### Values of surface energy and mean nearest-neighbour distance in a set of films with (001) faces that contain indium

All entries in the table come from PET-MAD-S 1.6 calculations in UPET 0.3.1 and give the surface energy and mean nearest-neighbour distance of 13 films with (001) faces that contain indium.

| crystal | crystal structure | film | surface energy (J/m²) | mean nearest-neighbour distance (Å) |
|---|---|---|---|---|
| In(001) | fcc | 9.6 Å | 0.399 | 3.314 |
| AlIn6(001) | C2/m | 9.4 Å | 0.405 | 3.079 |
| InCl(001) | Cmcm | 13.4 Å | 0.156 | 2.824 |
| InAs(001) | rock salt | 8.5 Å | 0.416 | 2.779 |
| InAu3Sb2(001) | I4/mmm | 8.6 Å | 0.205 | 2.772 |
| Ca3In2As4(001) | Pnnm | 6.5 Å | 0.941 | 2.743 |
| GaInS3(001) | C2/m | 14.0 Å | 0.810 | 2.346 |
| InN(001) | rock salt | 18.6 Å | 0.952 | 2.316 |
| YInN2(001) | I4_1/amd | 9.3 Å | 1.153 | 2.306 |
| Sc2InN3(001) | Immm | 4.8 Å | 3.264 | 2.233 |
| ScInN2(001) | I4_1/amd | 9.1 Å | 1.151 | 2.224 |
| In2MoO6(001) | P4_2/mnm | 9.6 Å | 1.396 | 1.956 |
| GaInO3(001) | C2/m | 11.8 Å | 1.576 | 1.888 |

Crystals with a larger mean nearest-neighbour distance tend to have a lower surface energy. The trend does not hold for In(001) and InCl(001), among others: In(001) has the larger mean nearest-neighbour distance of the two (3.314 Å against 2.824 Å) but a higher surface energy (0.399 J/m² against 0.156 J/m²). Values of mean nearest-neighbour distance range from 1.888 Å for GaInO3(001) to 3.314 Å for In(001). Sc2InN3(001) and ScInN2(001) have nearly the same mean nearest-neighbour distance, 2.233 Å and 2.224 Å, but their surface energy differs clearly, 3.264 J/m² against 1.151 J/m².